On the densities of states near the Fermi level of crystals that contain lutetium

For 11 crystals that contain lutetium I calculated the densities of states near the Fermi level with r2SCAN+SOC, using the unnamed plane-wave code, and the following table sets out the results. I should add that the structures themselves were relaxed earlier with r2SCAN, not with the method used for these values. I have included the mean atomic mass, but it was not calculated in the same sense as the other columns. It comes from the formula alone.

| crystal | mean atomic mass (u) | DOS within 0.2 eV of the Fermi level (states/eV per atom) |
|---|---|---|
| Lu3N2 (R-3m) | 110.58 | 0.53 |
| Lu3Sc5S (P-62m) | 86.86 | 1.08 |
| LuGe2 (Cmmm) | 106.74 | 0.34 |
| LuRu3C (Pm-3m) | 98.04 | 0.59 |
| LuYP4C4 (P4/m) | 43.58 | 0.40 |
| Lu8Te (P-62m) | 169.71 | 0.84 |
| LuInPd (P-62m) | 132.07 | 0.58 |
| Lu3Sc5Se (P-62m) | 92.07 | 1.06 |
| LuYB4C4 (P4/m) | 35.52 | 0.17 |
| Lu3Sc5Te (P-62m) | 97.48 | 0.97 |
| LuOs3B2 (P6/mmm) | 127.88 | 0.51 |

Of the crystals in the table, Lu3Sc5S has the highest density of states near the Fermi level (1.08 states/eV per atom) and LuYB4C4 the lowest (0.17 states/eV per atom). If there is a connection between mean atomic mass and density of states near the Fermi level in these crystals, the table does not show it clearly. Going down the group in the series Lu3Sc5S 1.08 states/eV per atom, Lu3Sc5Se 1.06 states/eV per atom, Lu3Sc5Te 0.97 states/eV per atom, the density of states near the Fermi level falls at every step.